**Calculated maximum zone-centre phonon frequency without LO shift, formation energy and volume per atom of crystals of space group Cm**

The values below are calculated, not measured. They give the maximum zone-centre phonon frequency without LO shift, formation energy and volume per atom of 11 crystals of space group Cm, from PET-OMat-S runs in UPET.

| crystal | max. phonon at Γ, no LO shift (cm⁻¹) | formation energy (eV/atom) | volume per atom (Å³) |
|---|---|---|---|
| Ti2Nb3MoN6 | 610.2 | −1.116 | 10.435 |
| YSc4AlN6 | 626.1 | −1.731 | 11.594 |
| Y2GaBN4 | 1630.7 | −0.907 | 16.305 |
| W2SiGe3 | 415.7 | 0.326 | 18.889 |
| GaInS3 | 372.5 | −0.597 | 25.252 |
| Al2In4As3P3 | 371.4 | −0.319 | 25.836 |
| PtGeSb2TeSe4 | 193.3 | −0.139 | 26.658 |
| Ga2Ge2Te5 | 184.0 | −0.103 | 29.255 |
| ScGe2SbTe5 | 196.6 | −0.376 | 31.328 |
| Al2GaInSb4 | 299.0 | −0.126 | 31.640 |
| In6Bi2Sb3P | 269.5 | −0.054 | 35.881 |

The maximum zone-centre phonon frequency without LO shift ranges from 184.0 cm⁻¹ for Ga2Ge2Te5 to 1630.7 cm⁻¹ for Y2GaBN4. In most cases, a crystal with a higher maximum zone-centre phonon frequency without LO shift has a smaller volume per atom. This is a tendency, not a law. Among the departures from this tendency is Al2GaInSb4. Its maximum zone-centre phonon frequency without LO shift of 299.0 cm⁻¹ exceeds the 193.3 cm⁻¹ of PtGeSb2TeSe4, whereas its volume per atom (31.640 Å³) is larger than the 26.658 Å³ found for PtGeSb2TeSe4. The mean maximum zone-centre phonon frequency without LO shift is 955.7 cm⁻¹ for the 3 crystals that contain nitrogen, and 287.8 cm⁻¹ for the rest.